The table contains 15 crystals that contain copper together with their c-axis Drude plasma energy and c-axis product of resistivity and mean free path, which were calculated with PBEsol in VASP.

```
crystal            c-axis Drude plasma energy (eV)  c-axis product of resistivity and mean free path (×10⁻¹⁶ Ω m²)
ZnCu (R-3m)                                   9.71                                                             7.1
NiCu3 (P4/mmm)                                6.42                                                             8.2
Cu3Pt (I4/mmm)                                6.76                                                             8.3
Cu2Ru (CdI2 type)                             5.59                                                             8.5
CuAu (P4/mmm)                                 8.39                                                             8.6
CuAu2 (I4/mmm)                                8.32                                                             8.8
InCu5 (P-6m2)                                 7.36                                                            10.1
Al2Cu2Ag (R-3m)                               7.38                                                            10.6
Al2CuAg2 (I4/mmm)                             7.61                                                            10.8
Cu3Pt (R-3m)                                  6.39                                                            11.1
NiCu5 (P-6m2)                                 5.85                                                            11.2
Cu3Pt (P-6m2)                                 6.27                                                            11.2
InCuPd2 (P4/mmm)                              6.01                                                            12.3
Al3CoCu (P3m1)                                3.83                                                            24.1
Cu2AgIr (I-4m2)                               2.56                                                            24.2
```

Cu2AgIr had the largest c-axis product of resistivity and mean free path of all the crystals, 24.2 ×10⁻¹⁶ Ω m², whereas the c-axis product of resistivity and mean free path of ZnCu was the smallest, 7.1 ×10⁻¹⁶ Ω m². When the crystals were compared, those with a larger c-axis product of resistivity and mean free path mostly had a lower c-axis Drude plasma energy. Al2CuAg2 and Cu2Ru went against this. With 10.8 ×10⁻¹⁶ Ω m², Al2CuAg2 had a larger c-axis product of resistivity and mean free path than Cu2Ru, which had 8.5 ×10⁻¹⁶ Ω m². Even so, the c-axis Drude plasma energy of Al2CuAg2, 7.61 eV, was higher than that of Cu2Ru, 5.59 eV.